# A look at maximum atomic spin moment, degree of spin polarisation near the Fermi level and density of states near the Fermi level across crystals that contain tellurium

Below you'll find the maximum atomic spin moment, degree of spin polarisation near the Fermi level and density of states near the Fermi level of 13 crystals that contain tellurium. Everything was calculated in GPAW at the PBE level.

```
crystal	structure	max. spin moment of an atom (μB)	degree of spin polarisation (%)	DOS within 0.2 eV of the Fermi level (states/eV per atom)
FeCo2Te4	C2/m	1.2	13.66	0.67
Li2VTe2	P-4m2	2.4	99.99	0.49
CrMoTe6	Fm-3m	2.5	15.16	1.32
VCr2Te4	C2/m	3.1	81.82	0.53
Zn2CrTe3	Imm2	3.4	100.00	0.42
CrTe	rock salt	3.5	92.56	0.44
Na2MnSnTe4	Cm	3.6	33.14	0.44
MnCrTe2	Imm2	3.7	30.75	0.55
RbMnTe2	I-4m2	3.8	100.00	0.42
FeNi2TeO6	R3	3.8	90.28	0.24
MnTe	rock salt	4.0	22.67	0.65
Mn2TeS	R3m	4.2	48.37	0.53
MnZnTeO	P3m1	4.3	57.44	0.07
```

Crystals with a higher density of states near the Fermi level mostly have a lower degree of spin polarisation near the Fermi level. One exception is Li2VTe2 against MnZnTeO: Li2VTe2 has the higher density of states near the Fermi level (0.49 states/eV per atom versus 0.07 states/eV per atom), but its degree of spin polarisation near the Fermi level is higher, 99.99 % versus 57.44 %. One caveat: whether all of these crystals can be made is not something this kind of calculation shows, and some exist only on paper.